Table of mean nearest-neighbour distance and density for crystals that contain platinum

Listed here are 13 crystals that contain platinum together with their mean nearest-neighbour distance and density, which were obtained from PBEsol calculations in GPAW. As for the mean atomic mass, it is fixed by the formula and does not depend on the calculations.

```
crystal     structure  mean atomic mass (u)  mean nearest-neighbour distance (Å)  density (g/cm³)
PtF4             Fdd2                  54.2                               1.9088              7.0
TiNi2PtSi4         Pm                  59.1                               2.3252              7.2
CdPtCl6           R-3                  65.0                               2.3647              4.8
Al3Cu2Pt       P4/mmm                  67.2                               2.5983              8.2
Rb4PdPtC4       P-3m1                  69.1                               2.1520              4.5
Fe3Co2Pt        P-3m1                  80.1                               2.4442             11.1
K2PtBr4        P4/mmm                  84.7                               2.7060              4.2
Co2PtGe       Heusler                  96.4                               2.5350             12.8
Fe5Ni2Pt3      P4/mmm                  98.2                               2.5488             13.0
FePd6Pt        P4/mmm                 111.2                               2.6962             12.8
FeCuPt2          Pmmm                 127.4                               2.6352             15.7
ZrHfPt2Ge2      P-4m2                 134.2                               2.6480             11.7
PtMo        CsCl type                 145.5                               2.7197             15.6
```

There is a general tendency for the density to be higher where the mean atomic mass is higher. This does not hold for K2PtBr4 compared with TiNi2PtSi4. With a higher mean atomic mass, 84.7 u versus 59.1 u, K2PtBr4 nonetheless has a lower density, 4.2 g/cm³ versus 7.2 g/cm³. Despite its heavier atoms, K2PtBr4 is less dense than TiNi2PtSi4. The reason is the larger room each atom of K2PtBr4 occupies, 33.1 Å³ compared with 13.6 Å³, since density is mean atomic mass over volume per atom. At the upper end of the range of density lies FeCuPt2 with 15.7 g/cm³, and at the lower end K2PtBr4 with 4.2 g/cm³.